Calculated values of minimum direct gap and mean nearest-neighbour distance are given below for 10 sheets that contain tin. All were obtained with r2SCAN in VASP.

```
crystal     minimum direct gap (eV)  mean nearest-neighbour distance (Å)
NbSn2BiO6                      3.13                                2.068
GeSn2S6                        1.90                                2.461
SiSn2S6                        1.85                                2.393
Sn3TeSeS4                      1.54                                2.621
ZrSn2Se3S3                     1.22                                2.593
ScSnSbS4                       1.17                                2.683
ScSnSbSe4                      0.96                                2.801
ScSnSbTe4                      0.63                                3.005
Sn3TeSe5                       0.41                                2.737
Sn3Te2Se3S                     0.29                                2.730
```

The minimum direct gap and the mean nearest-neighbour distance tend to move in opposite directions, a larger minimum direct gap usually being accompanied by a smaller mean nearest-neighbour distance. An exception is seen for ScSnSbSe4 and Sn3Te2Se3S: ScSnSbSe4 has the larger minimum direct gap of the two (0.96 eV against 0.29 eV), yet its mean nearest-neighbour distance is larger (2.801 Å against 2.730 Å). Among the 4 crystals that contain tellurium, the minimum direct gap averages 0.72 eV, against 1.71 eV among the others.